The table lists the mean nearest-neighbour distance and density of 10 crystals of space group Pmmm, calculated with PBE in VASP 6.6.1. Unlike the other columns, the mean atomic mass comes from the formula alone and was not calculated.

| crystal | mean nearest-neighbour distance (Å) | density (g/cm³) | mean atomic mass (u) |
|---|---|---|---|
| LiLaMgP2 | 2.6224 | 4.002 | 46.42 |
| CrW3O12 | 1.8779 | 6.082 | 49.72 |
| HfGeSn2O8 | 2.0248 | 7.129 | 51.38 |
| Hg2Sn2TeSe3 | 2.9449 | 7.631 | 125.39 |
| TiTaSi2 | 2.5985 | 7.741 | 71.25 |
| Nb8C3N5 | 2.1934 | 8.010 | 53.08 |
| TiAlCoIr | 2.6063 | 9.974 | 81.50 |
| TiFeNiPt | 2.6321 | 11.232 | 89.37 |
| PdRh | 2.6945 | 11.861 | 104.66 |
| InCuAgPt | 2.8068 | 12.033 | 120.33 |

The mean nearest-neighbour distance ranges from 1.8779 Å for CrW3O12 to 2.9449 Å for Hg2Sn2TeSe3. There is a general trend in the table. When the mean nearest-neighbour distance is larger, the mean atomic mass is in most cases higher as well.

Compare LiLaMgP2 with Nb8C3N5: the mean nearest-neighbour distance is larger for LiLaMgP2 (2.6224 Å) than for Nb8C3N5 (2.1934 Å), while the mean atomic mass of LiLaMgP2 (46.42 u) is lower than that of Nb8C3N5 (53.08 u). This is an exception to the tendency. LiLaMgP2 and TiFeNiPt almost share a mean nearest-neighbour distance (2.6224 Å, 2.6321 Å), while their mean atomic mass values, 46.42 u and 89.37 u, lie clearly apart.